This table gives the lattice parameters a of 12 crystals of the Cu3Au type. The figures were calculated, using LDA within VASP. The mean atomic mass in the table is not a calculated result. It follows directly from the chemical formula.

| crystal | mean atomic mass (u) | a (Å) |
|---|---|---|
| HfRu3 | 120 | 3.8741 |
| Pt3Ir | 194 | 3.8779 |
| TaTc3 | 118 | 3.8895 |
| HfOs3 | 187 | 3.9139 |
| LiTi3 | 38 | 3.9305 |
| Ti3Nb | 59 | 4.0289 |
| Pt3Bi | 199 | 4.0904 |
| NbCd3 | 108 | 4.1939 |
| YSn3 | 111 | 4.6041 |
| SrTl3 | 175 | 4.8019 |
| Ca3Lu | 74 | 5.1609 |
| Cs3Pt | 148 | 5.2448 |

The largest lattice parameter a in the table belongs to Cs3Pt, at 5.2448 Å, and the smallest to HfRu3, at 3.8741 Å. We find no clear pattern linking the lattice parameter a to the mean atomic mass in this set.